# Table of volume per atom and formation energy for crystals that contain selenium

For 10 crystals that contain selenium I computed volume per atom and formation energy at the PET-OMat-S+D3(BJ) level in UPET. The table gives the values.

| crystal | structure | volume per atom (Å³) | formation energy (eV/atom) |
|---|---|---|---|
| WMoSe2S2 | Cm | 18.8 | -0.79 |
| Mo2Se3S | P-3m1 | 19.1 | -0.76 |
| Ca2Mg4Se3S3 | P2/c | 20.2 | -1.68 |
| MgZn3SeS3 | R3m | 20.9 | -0.96 |
| InCuSeS | P1 | 22.6 | -0.43 |
| Sn2SeS3 | Pm | 23.6 | -0.50 |
| GaSbSe3 | Pnma | 26.7 | -0.37 |
| In4Se3S | Cm | 28.5 | -0.52 |
| InSbTe2Se | R3m | 29.1 | -0.26 |
| Bi2Te2Se | R-3m | 31.6 | -0.31 |

Sorting by formation energy shows a tendency: the crystals with a higher formation energy mostly have a larger volume per atom. WMoSe2S2 and Ca2Mg4Se3S3 are an exception. WMoSe2S2 has the higher formation energy (-0.79 eV/atom against -1.68 eV/atom). Yet its volume per atom is smaller, at 18.8 Å³ against 20.2 Å³. Likewise, Mo2Se3S does not follow the tendency when compared with MgZn3SeS3. With -0.76 eV/atom it has the higher formation energy (against -0.96 eV/atom for MgZn3SeS3), while its volume per atom is smaller than that of MgZn3SeS3, at 19.1 Å³ versus 20.9 Å³. The highest formation energy in the table belongs to InSbTe2Se (-0.26 eV/atom), the lowest to Ca2Mg4Se3S3 (-1.68 eV/atom).